**Computed maximum gap near the Fermi level and change in volume per atom of point defects in crystals that contain selenium**

All values in this table were calculated with PBE+D3(BJ), using VASP. It covers the maximum gap near the Fermi level and change in volume per atom of 10 point defects in crystals that contain selenium.

```
crystal      crystal structure                                                                 defect  max. gap near the Fermi level (eV)  change in volume (%)
Sn5Se6S4                 P-3m1                                                                8.33% P                                 0.2                  -1.6
MoTeSe                   P-3m1                                              S-doped, cell of 24 atoms                                 0.3                  -0.7
ZrSe2                CdI2 type  Cl-doped, +0.75% biaxial strain in the (0001) plane, cell of 27 atoms                                 0.3                   0.2
Ga6In2Se5S3               P3m1                                                               5.56% Cd                                 0.3                   0.2
Ga3InTeSe3                P3m1                                             Br-doped, cell of 32 atoms                                 0.4                   0.1
Mo2Se3S                   P3m1                                                               12.5% Nb                                 0.5                   0.4
Sn3SeS5                   P3m1                                                                  5% Cl                                 0.6                   1.1
SnSeS                       Cm                                             Te-doped, cell of 27 atoms                                 0.6                   1.4
WSe2                  P6_3/mmc                       6.25% Br, +1% biaxial strain in the (0001) plane                                 0.6                   0.0
MoSe2                 P6_3/mmc                                             Te-doped, cell of 24 atoms                                 0.7                   1.6
```

Of all entries, Te-doped MoSe2 had the largest maximum gap near the Fermi level (0.7 eV) and Sn5Se6S4 with 8.33% P the smallest (0.2 eV). In most cases, the crystals with the larger maximum gap near the Fermi level also showed the larger change in volume per atom. Against the tendency, WSe2 with 6.25% Br shows a larger maximum gap near the Fermi level than Cl-doped ZrSe2 (0.6 eV vs. 0.3 eV), while its change in volume per atom is smaller (0.0 % vs. 0.2 %).